# Computed bulk modulus, Poisson's ratio and shear modulus for crystals that contain silver

Each of the 14 crystals that contain silver in the table was calculated with MACE-MPA-0 using MACE, and the columns give their bulk modulus, Poisson's ratio and shear modulus.

```
crystal        structure  bulk modulus (GPa)  Poisson's ratio  shear modulus (GPa)
Cs2GaAgCl6         P-3m1                  11            0.344                  4.0
In4Ag3            I4/mmm                  42            0.434                  5.8
TlAgTe             P-6m2                  28            0.359                  8.8
In2Ag8AuSb          Amm2                  70            0.396                 15.7
AgSnTeSe             R3m                  48            0.346                 16.4
AlAg6Sn             Pmm2                  74            0.373                 20.6
NaAl2Ag3B2S8          C2                  67            0.351                 22.1
Al3CuAg              R3m                  87            0.351                 28.9
Al2AgAu               Pm                  90            0.350                 30.0
AlCu2Ag              R3m                 101            0.340                 36.1
Co2Ag3              R-3m                 117            0.345                 40.7
Cu3Ag         Cu3Au type                 117            0.339                 42.3
AlGaAg2O4           R-3m                 147            0.317                 61.4
CuAgIrRu            P3m1                 169            0.332                 64.0
```

The highest Poisson's ratio in the table belongs to In4Ag3 (0.434), the lowest to AlGaAg2O4 (0.317). As a rule, though not always, a crystal with a higher Poisson's ratio has a lower shear modulus. The trend does not hold for AlAg6Sn and Cs2GaAgCl6. With 0.373, AlAg6Sn has the higher Poisson's ratio (against 0.344 for Cs2GaAgCl6), but its shear modulus is higher: 20.6 GPa against 4.0 GPa. Another case of this kind is Al3CuAg compared with AgSnTeSe. Although the Poisson's ratio of Al3CuAg (0.351) is higher than that of AgSnTeSe (0.346), the shear modulus of Al3CuAg (28.9 GPa) is higher than that of AgSnTeSe (16.4 GPa).